Here we look at 12 crystals of two elements. Their volume per atom and density were calculated with PBEsol+D3(BJ), using VASP, and are collected in the table. The mean atomic mass in the table is simply derived from the formula of each crystal.

| crystal | structure | mean atomic mass (u) | volume per atom (Å³) | density (g/cm³) |
|---|---|---|---|---|
| HgTe | I-4m2 | 164.1 | 25.83 | 10.5 |
| ZrSe2 | CdI2 type | 83.1 | 23.11 | 6.0 |
| HfTi | WC type | 113.2 | 18.46 | 10.2 |
| HfB | rock salt | 94.7 | 13.42 | 11.7 |
| HfO2 | P4_2/mnm | 70.2 | 12.18 | 9.6 |
| HfN | rock salt | 96.2 | 11.10 | 14.4 |
| GaN | rock salt | 41.9 | 9.22 | 7.5 |
| Ta2Se | P4/nmm | 147.0 | 17.26 | 14.1 |
| TiO | NiAs type | 31.9 | 9.16 | 5.8 |
| BAs | P4/mmm | 42.9 | 12.27 | 5.8 |
| SnO2 | Pa-3 | 50.2 | 11.00 | 7.6 |
| Li2Se | antifluorite | 31.0 | 16.44 | 3.1 |

The density ranges from 3.1 g/cm³ for Li2Se up to 14.4 g/cm³ for HfN. Crystals with a higher mean atomic mass mostly have a higher density as well.

Check HgTe and HfN for yourself. HgTe has the higher mean atomic mass (164.1 u, against 96.2 u for HfN), yet its density (10.5 g/cm³) is lower than that of HfN (14.4 g/cm³). Why is HgTe less dense than HfN when its atoms are heavier? Its atoms take up more room, 25.83 Å³ against 11.10 Å³ per atom, and that accounts for the difference. The trend also fails for ZrSe2 and SnO2: ZrSe2 has the higher mean atomic mass of the two (83.1 u against 50.2 u), but its density is lower, 6.0 g/cm³ compared with 7.6 g/cm³ for SnO2. Comparing ZrSe2 with SnO2, we find that ZrSe2 has the heavier atoms but also the larger volume per atom (23.11 Å³ against 11.00 Å³). The larger volume explains why ZrSe2 is less dense. If we separate the 4 crystals that contain hafnium from the rest, the mean density is 11.5 g/cm³ for the first group and 7.5 g/cm³ for the second.